## Table of formation energy and minimum optical phonon frequency across crystals of space group P31m

This memo covers 7 crystals of space group P31m. Their formation energy and minimum optical phonon frequency come from PBE calculations run in Quantum ESPRESSO and are given in the table that follows. Unlike the other columns, the mean atomic mass needs no calculation, since the formula alone determines it.

<table>
<tr><th>crystal</th><th>mean atomic mass (u)</th><th>formation energy (eV/atom)</th><th>min. optical phonon at Γ (cm⁻¹)</th></tr>
<tr><td>Cd6Te5Se</td><td>116.0</td><td>−0.4715</td><td>29</td></tr>
<tr><td>Al5GaN6</td><td>24.1</td><td>−1.2484</td><td>201</td></tr>
<tr><td>Si5PbC6</td><td>35.0</td><td>0.0702</td><td>156</td></tr>
<tr><td>Si5SnC6</td><td>27.6</td><td>−0.0627</td><td>188</td></tr>
<tr><td>ScAl2In3N6</td><td>44.0</td><td>−0.6242</td><td>130</td></tr>
<tr><td>Al2In3BN6</td><td>41.1</td><td>−0.2949</td><td>137</td></tr>
<tr><td>Zn3Si2GeN6</td><td>34.1</td><td>−0.3028</td><td>139</td></tr>
</table>

- The minimum optical phonon frequency spans a range from 29 cm⁻¹ for Cd6Te5Se up to 201 cm⁻¹ for Al5GaN6.
- Sorting by minimum optical phonon frequency and by mean atomic mass gives broadly opposite orders, since crystals with a higher minimum optical phonon frequency tend to have a lower mean atomic mass.
- When Si5PbC6 and Zn3Si2GeN6 are compared, the tendency is reversed: Si5PbC6 has the higher minimum optical phonon frequency, 156 cm⁻¹ against 139 cm⁻¹, yet its mean atomic mass is higher, 35.0 u against 34.1 u.